Computed effective hole mass and minimum direct gap for crystals that contain sulfur

The table that follows gathers 9 crystals that contain sulfur together with their effective hole mass and minimum direct gap. The values are not measured but calculated, with PBEsol as implemented in GPAW 26.7.0. The geometries come from an earlier relaxation with rev-vdW-DF2.

```
crystal	structure	hole mass (mₑ)	minimum direct gap (eV)
MgPbSeS	P-6m2	0.554	1.65
Ge4TeSe2S	Pm	0.521	0.62
Ge4SeS3	Pm	0.459	1.08
Ge7SnSe6S2	Pm	0.490	0.80
GaSBr	Pmmn	0.655	1.41
WS2	R3m	0.678	1.87
Ge2SeS	Pmc2_1	0.433	1.02
Ge2SeS	Pmn2_1	0.299	1.01
Pb4TeSe2S	Pm	0.221	0.37
```

Looking down the table, I see that the crystals with a larger minimum direct gap mostly show a larger effective hole mass too. Consider Ge2SeS (Pmc2_1) and Ge4TeSe2S. The minimum direct gap is 1.02 eV for Ge2SeS (Pmc2_1) and 0.62 eV for Ge4TeSe2S, so Ge2SeS (Pmc2_1) has the larger minimum direct gap. Its effective hole mass, however, is smaller: 0.433 mₑ, as against 0.521 mₑ. Of the crystals in the table, WS2 has the largest minimum direct gap, 1.87 eV, and Pb4TeSe2S the smallest, 0.37 eV.